## Calculated electron affinity and band gap for films with (11-20) faces

For 9 films with (11-20) faces we have calculated the electron affinity and band gap with rSCAN, using VASP 6.6.1, and the results are collected in the following table. The starting point for these calculations was a set of structures already relaxed with PBE.

```
crystal           crystal structure    film  electron affinity (eV)  band gap (eV)
ZnGeN2(11-20)                   R3m   9.7 Å                    5.20            0.4
SiPbC2(11-20)                  P3m1   3.4 Å                    4.27            0.8
HgCdTe2(11-20)                  R3m   9.4 Å                    4.25            1.2
AlGaPN(11-20)                  P3m1   7.1 Å                    4.32            1.4
AlP(11-20)                 wurtzite  15.5 Å                    3.80            2.2
Li2NbSbO6(11-20)                R-3  10.4 Å                    5.07            2.5
ZnBeO2(11-20)                  P3m1   8.9 Å                    3.39            2.9
Mg5Se2S3(11-20)                 R3m   6.2 Å                    2.99            3.4
BeSe(11-20)                wurtzite  14.6 Å                    2.73            3.6
```

The table suggests that the electron affinity generally runs against the band gap: crystals whose band gap is larger mostly have an electron affinity that is smaller. Li2NbSbO6(11-20) is one case that doesn't fit. Its band gap of 2.5 eV is larger than the 1.2 eV of HgCdTe2(11-20). Its electron affinity of 5.07 eV is larger than the 4.25 eV of HgCdTe2(11-20). The electron affinity ranges from 2.73 eV for BeSe(11-20) up to 5.20 eV for ZnGeN2(11-20).